# Computed minimum direct gap and electronic permittivity of crystals that contain yttrium

This table covers 18 crystals that contain yttrium. The minimum direct gap and electronic permittivity shown for each were calculated with r2SCAN, with the unnamed plane-wave code as the code.

| crystal | structure | minimum direct gap (eV) | electronic relative permittivity |
|---|---|---|---|
| YHO2 | Pmn2_1 | 5.6 | 3.4 |
| Y2InN3 | P-3m1 | 2.4 | 8.0 |
| YSc4InN6 | Cm | 1.3 | 8.8 |
| PaYO4 | I4_1/amd | 3.4 | 5.0 |
| LuYF6 | P2/m | 7.6 | 2.3 |
| Y2Ti2O7 | Fd-3m | 3.3 | 5.4 |
| YAl2GaN4 | Pm | 3.2 | 5.3 |
| LaYAl2O6 | R32 | 5.1 | 4.2 |
| Y2ScGaN4 | Cm | 1.7 | 8.2 |
| YV2GaO8 | I-4 | 2.3 | 5.4 |
| BaYSe2F | P4/mmm | 2.2 | 5.0 |
| YSc2In2N5 | Immm | 1.6 | 8.7 |
| YV2InO8 | I-4 | 2.5 | 5.0 |
| YAgO2 | R-3m | 3.5 | 4.6 |
| Y3ZnTlP4 | P-43m | 2.0 | 7.7 |
| YCuO2 | P6_3/mmc | 3.0 | 4.6 |
| Ba2YNbO6 | Fm-3m | 3.5 | 4.4 |
| YVO4 | I4_1/a | 3.2 | 4.6 |

On the whole, the electronic permittivity goes down as the minimum direct gap goes up: where the minimum direct gap is larger, the electronic permittivity is mostly lower. One exception is Y2Ti2O7 compared with BaYSe2F: Y2Ti2O7 has the larger minimum direct gap of the two (3.3 eV against 2.2 eV), yet its electronic permittivity is higher (5.4 against 5.0). The minimum direct gap is largest for LuYF6 (7.6 eV) and smallest for YSc4InN6 (1.3 eV). These results do not tell us which of the crystals can be made. Some of them exist only on paper.